# Table of formation energy, density and mean nearest-neighbour distance for crystals that contain hafnium

Here we compare 16 crystals that contain hafnium. We calculate their formation energy, density and mean nearest-neighbour distance with PBEsol, using the unnamed code. The formula gives the mean atomic mass directly, independent of the calculations.

\begin{tabular}{lrrrrr}
\hline
crystal & structure & formation energy (eV/atom) & density (g/cm³) & mean atomic mass (u) & mean nearest-neighbour distance (Å) \\
\hline
Hf2Ta3 & C2/m & 0.1099 & 15.7 & 180.0 & 2.8536 \\
Hf2Mo & I4/mmm & -0.0054 & 13.1 & 151.0 & 2.8174 \\
HfCu2P2 & P-3m1 & -0.6704 & 8.2 & 73.5 & 2.3483 \\
ZrHf3In4N8 & I4mm & -0.7797 & 10.3 & 74.9 & 2.2668 \\
ZrHfIn2N4 & Imma & -0.7891 & 9.5 & 69.4 & 2.2703 \\
HfSi3Ge2N8 & Cc & -0.8610 & 5.1 & 37.1 & 1.7735 \\
Hf2Ti2C3N & R-3m & -1.1726 & 9.6 & 62.8 & 2.1994 \\
HfV3N4 & Pm-3m & -1.2549 & 8.6 & 48.4 & 2.1056 \\
HfNbAlN3 & P3m1 & -1.3792 & 9.2 & 56.7 & 2.1143 \\
Hf2NbVN4 & Cm & -1.5264 & 10.9 & 69.6 & 2.1147 \\
Hf3VN4 & Pm-3m & -1.6564 & 12.2 & 80.3 & 2.2176 \\
ZrHfNbN3 & P3m1 & -1.6692 & 10.0 & 67.4 & 2.2215 \\
HfN & NiAs type & -1.8490 & 14.0 & 96.2 & 2.2532 \\
HfTi3O8 & R-3m & -3.0194 & 6.6 & 37.5 & 2.0442 \\
Hf3NbO8 & Cmmm & -3.2037 & 9.9 & 63.0 & 2.1642 \\
ZrHf3O8 & Cmmm & -3.4897 & 9.7 & 62.9 & 2.1835 \\
\hline
\end{tabular}

On the whole, the crystals with the higher mean atomic mass also have the larger mean nearest-neighbour distance. The tendency fails for Hf3VN4 against ZrHfIn2N4: the mean atomic mass of Hf3VN4 is higher (80.3 u versus 69.4 u), and still its mean nearest-neighbour distance is smaller (2.2176 Å versus 2.2703 Å). The trend fails for Hf2NbVN4 and Hf2Ti2C3N too. Here Hf2NbVN4 carries the higher mean atomic mass (69.6 u against 62.8 u), while the mean nearest-neighbour distance of Hf2NbVN4, 2.1147 Å, is smaller than the 2.1994 Å of Hf2Ti2C3N. The mean nearest-neighbour distance ranges from 1.7735 Å for HfSi3Ge2N8 to 2.8536 Å for Hf2Ta3.